Films that contain phosphorus: surface energy, work function and band gap

Listed below are 12 films that contain phosphorus together with their surface energy, work function and band gap, each obtained from an LDA calculation in VASP.

```json
[
  {"crystal": "WP2(010)", "crystal structure": "Cmc2_1", "film": "22.2 Å", "surface energy (J/m²)": 1.8, "work function (eV)": 5.1, "band gap (eV)": 0.00},
  {"crystal": "Mo2P2O(0001)", "crystal structure": "R-3m", "film": "18.6 Å", "surface energy (J/m²)": 1.1, "work function (eV)": 5.0, "band gap (eV)": 0.00},
  {"crystal": "GaP(0001)", "crystal structure": "R-3m", "film": "12.6 Å", "surface energy (J/m²)": 1.7, "work function (eV)": 4.7, "band gap (eV)": 0.00},
  {"crystal": "ZnSiAsP(11-20)", "crystal structure": "R3m", "film": "5.7 Å", "surface energy (J/m²)": 0.9, "work function (eV)": 5.5, "band gap (eV)": 0.00},
  {"crystal": "B6AsP2N3(10-10)", "crystal structure": "P31m", "film": "4.3 Å", "surface energy (J/m²)": 0.7, "work function (eV)": 5.4, "band gap (eV)": 0.00},
  {"crystal": "WP(100)", "crystal structure": "Pnma", "film": "14.2 Å", "surface energy (J/m²)": 2.6, "work function (eV)": 5.2, "band gap (eV)": 0.00},
  {"crystal": "Ga2SbP(11-20)", "crystal structure": "R3m", "film": "6.1 Å", "surface energy (J/m²)": 0.7, "work function (eV)": 5.1, "band gap (eV)": 0.00},
  {"crystal": "Os2P2NCl(010)", "crystal structure": "Pc", "film": "16.8 Å", "surface energy (J/m²)": 0.6, "work function (eV)": 5.4, "band gap (eV)": 0.00},
  {"crystal": "NbP(110)", "crystal structure": "I4_1md", "film": "5.8 Å", "surface energy (J/m²)": 2.6, "work function (eV)": 4.1, "band gap (eV)": 0.00},
  {"crystal": "ZnSnP2(110)", "crystal structure": "I-42d", "film": "5.9 Å", "surface energy (J/m²)": 0.9, "work function (eV)": 5.3, "band gap (eV)": 0.00},
  {"crystal": "MoP(10-10)", "crystal structure": "NiAs type", "film": "5.5 Å", "surface energy (J/m²)": 1.9, "work function (eV)": 5.0, "band gap (eV)": 0.00},
  {"crystal": "Ta2AsP(010)", "crystal structure": "Imm2", "film": "8.4 Å", "surface energy (J/m²)": 3.0, "work function (eV)": 4.9, "band gap (eV)": 0.00}
]
```

- The surface energy and the work function broadly move in opposite directions: entries whose surface energy is higher mostly have a work function that is smaller.
- An exception is WP(100) compared with Mo2P2O(0001): although the surface energy of WP(100) is higher (2.6 J/m² against 1.1 J/m²), its work function is larger (5.2 eV against 5.0 eV).
- At 3.0 J/m², the surface energy of Ta2AsP(010) exceeds that of every other entry, and at 0.6 J/m², the surface energy of Os2P2NCl(010) is below all the rest.